Calculated substitution energy and distance to the site's neighbours for indium-doped crystals

Calculations with PBE in VASP supplied the substitution energy and distance to the site's neighbours shown for the 13 indium-doped crystals in this table.

```
crystal   crystal structure                                                                defect  substitution energy (eV)  mean distance to neighbours (Å)
Si3Ge                   R3m  In-doped, +1.5% biaxial strain in the (0001) plane, cell of 28 atoms                      1.10                            2.596
Sc2GeTe4              I-4m2                                            In-doped, cell of 35 atoms                     -0.08                            3.067
Ba2AgSi3               Fddd                                            In-doped, cell of 24 atoms                      0.65                            2.637
PtSb2                  Pa-3                                            In-doped, cell of 24 atoms                      0.65                            2.788
Si5GeN8                  Pm                                            In-doped, cell of 28 atoms                      5.92                            2.036
LiPd3            Cu3Au type                                            In-doped, cell of 32 atoms                     -0.43                            2.805
Zn5CdO6                Pmm2                                            In-doped, cell of 24 atoms                      0.37                            2.116
Si5Ge                  P3m1                                            In-doped, cell of 36 atoms                      1.17                            2.549
ZnHgSe2                P3m1                                            In-doped, cell of 32 atoms                      0.64                            2.695
VZn3             Cu3Au type                                            In-doped, cell of 32 atoms                      0.44                            2.782
MgZnO2                 R-3m  In-doped, −1.6% biaxial strain in the (0001) plane, cell of 28 atoms                      5.01                            2.205
Si7Ge3                   C2                                            In-doped, cell of 30 atoms                      1.29                            2.562
Li2CdPb             Heusler                                            In-doped, cell of 32 atoms                     -0.07                            2.996
```

The largest distance to the site's neighbours in the set belongs to In-doped Sc2GeTe4 (3.067 Å), and the smallest belongs to In-doped Si5GeN8 (2.036 Å). Crystals with a larger distance to the site's neighbours tend to have a lower substitution energy, though the trend is not strict. Compare In-doped Si3Ge with In-doped Zn5CdO6. The former has the larger distance to the site's neighbours, 2.596 Å against 2.116 Å, but its substitution energy is higher, 1.10 eV against 0.37 eV.